For 15 crystals of four elements, the table gives the longitudinal speed of sound and elastic constant C13 as calculated with MACE-MPA-0 in MACE. Mean atomic masses are given by the formula of each crystal and are not calculated results.

```
crystal              longitudinal speed of sound (km/s)  mean atomic mass (u)  C13 (GPa)
Ta4GeSnC4 (P3m1)                                   3.96                  96.3      87.75
Ba3ZrPb2O9 (P4/mmm)                                5.17                  70.8      63.09
BaGaGeH (P3m1)                                     3.76                  70.2      22.24
ScFeAu2O4 (P-3m1)                                  4.67                  69.8      96.47
NaLaPb2O6 (P4/mmm)                                 5.06                  67.2      75.64
Sc2AlGaSe6 (R3)                                    4.22                  66.0      23.92
ZrHfTiN3 (I4mm)                                    7.09                  59.9     158.62
SrCaTa2O6 (P4/mmm)                                 6.05                  58.6      99.25
MnFeCo3Ni3 (P4mm)                                  5.72                  58.0     139.46
YGaIn2O6 (P-6m2)                                   5.95                  48.4      91.22
ZrVMoN3 (I4mm)                                     7.17                  46.7     145.92
La2MgSiO6 (R-3)                                    6.78                  42.6      96.74
ScAl2BiO6 (P-3m1)                                  6.74                  40.4     134.45
HfSi2SnO8 (I-4m2)                                  7.34                  40.1     143.44
SiGeSn2O8 (I-4)                                    6.43                  38.8     131.86
```

Crystals with a higher elastic constant C13 tend to have a higher longitudinal speed of sound as well, though not without exception. MnFeCo3Ni3 and La2MgSiO6 go against this tendency: MnFeCo3Ni3 has the higher elastic constant C13 of the two (139.46 GPa against 96.74 GPa), yet its longitudinal speed of sound, 5.72 km/s, is lower than that of La2MgSiO6, 6.78 km/s.

Ta4GeSnC4 and Ba3ZrPb2O9 form a second exception: Ta4GeSnC4 has the higher elastic constant C13 (87.75 GPa against 63.09 GPa), yet its longitudinal speed of sound is lower (3.96 km/s against 5.17 km/s). Similar elastic constants C13, 96.47 GPa and 96.74 GPa, go with clearly different longitudinal speeds of sound in ScFeAu2O4 and La2MgSiO6: 4.67 km/s and 6.78 km/s.